Densities of states near the Fermi level of crystals of space group I4mm

Values: densities of states near the Fermi level of 8 crystals of space group I4mm, obtained from r2SCAN calculations run in the unnamed code. The crystal structures were relaxed beforehand with PBE. Mean atomic mass comes from the formula, not from the calculations.

```
crystal    DOS within 0.2 eV of the Fermi level (states/eV per atom)  mean atomic mass (u)
ZrTi3VN5                                                        0.43                 35.58
ZrTi3NbN5                                                       0.40                 39.78
CuAg2Mo2                                                        0.71                 94.24
YTaGa6                                                          0.30                 86.02
WMoO5                                                           0.39                 51.40
SrCaVO4                                                         0.28                 34.66
TaVS5                                                           0.56                 56.03
Co3Ni2W2                                                        0.93                 94.55
```

Where the mean atomic mass is higher, the density of states near the Fermi level tends to be higher too. Compare YTaGa6 and ZrTi3VN5: the mean atomic mass is 86.02 u against 35.58 u, so higher for YTaGa6, but the density of states near the Fermi level of YTaGa6, 0.30 states/eV per atom, is lower than the 0.43 states/eV per atom of ZrTi3VN5. The density of states near the Fermi level is highest for Co3Ni2W2, at 0.93 states/eV per atom, and lowest for SrCaVO4, at 0.28 states/eV per atom.